# Computed volume per atom and density of selected crystals of space group P-1

Using MACE-MPA-0+D3(BJ) in MACE, I worked out the volume per atom and density for 7 crystals of space group P-1, and these calculated values make up the table below. The column for mean atomic mass follows from the formula alone and did not need any calculation.

| crystal | mean atomic mass (u) | volume per atom (Å³) | density (g/cm³) |
|---|---|---|---|
| TeI | 127 | 37.88 | 5.6 |
| In2PO5 | 43 | 12.80 | 5.5 |
| Sn2SeS3 | 69 | 23.00 | 5.0 |
| In2Ge4O11 | 41 | 16.50 | 4.1 |
| Ga2Ge4O11 | 36 | 14.78 | 4.0 |
| Al2Ge4O11 | 31 | 13.99 | 3.6 |
| SbI3Cl8 | 66 | 32.95 | 3.3 |

Of the crystals in the table, TeI has the largest volume per atom (37.88 Å³) and In2PO5 has the smallest volume per atom (12.80 Å³). On the whole, crystals with a higher mean atomic mass also have a larger volume per atom, although the pattern is not perfect. In2PO5 and Ga2Ge4O11 are a case where the tendency fails, since In2PO5 has the higher mean atomic mass (43 u compared with 36 u) but a volume per atom that is smaller (12.80 Å³ compared with 14.78 Å³). For Al2Ge4O11 13.99 Å³, Ga2Ge4O11 14.78 Å³, In2Ge4O11 16.50 Å³, where one element moves down a group, each step gives a higher value of the volume per atom.